I computed the formation energy, density of states near the Fermi level and lattice parameter a for 6 crystals of space group I4/mmm that contain iron with HSE06, using the unnamed code, and collect the results in the following table. The column of mean atomic mass needs no calculation, since the formula determines it.

\begin{tabular}{lrrrr}
\hline
crystal & formation energy (eV/atom) & DOS within 0.2 eV of the Fermi level (states/eV per atom) & mean atomic mass (u) & a (Å) \\
\hline
V7Fe & 0.0386 & 0.746 & 51.6 & 4.113 \\
Sc2Ga4FeGe2 & -0.3525 & 0.305 & 63.3 & 4.027 \\
Sc2Zn4FeGe2 & -0.3607 & 0.315 & 61.4 & 3.923 \\
Sc2Al4FeGe2 & -0.4498 & 0.336 & 44.3 & 4.005 \\
Fe2PdPt5 & -0.4549 & 0.392 & 149.2 & 5.512 \\
Fe2NiPt5 & -0.4895 & 0.336 & 143.2 & 5.513 \\
\hline
\end{tabular}

The lattice parameter a is largest for Fe2NiPt5, with 5.513 Å, and smallest for Sc2Zn4FeGe2, with 3.923 Å. Crystals with a higher mean atomic mass mostly have a larger lattice parameter a as well. Not every pair follows this. For Sc2Ga4FeGe2 the mean atomic mass is 63.3 u and for V7Fe it is 51.6 u, so Sc2Ga4FeGe2 has the higher mean atomic mass, yet the lattice parameter a of Sc2Ga4FeGe2, 4.027 Å, is smaller than that of V7Fe, 4.113 Å. The 3 crystals that contain germanium have a mean lattice parameter a of 3.985 Å. For the others the mean is 5.046 Å.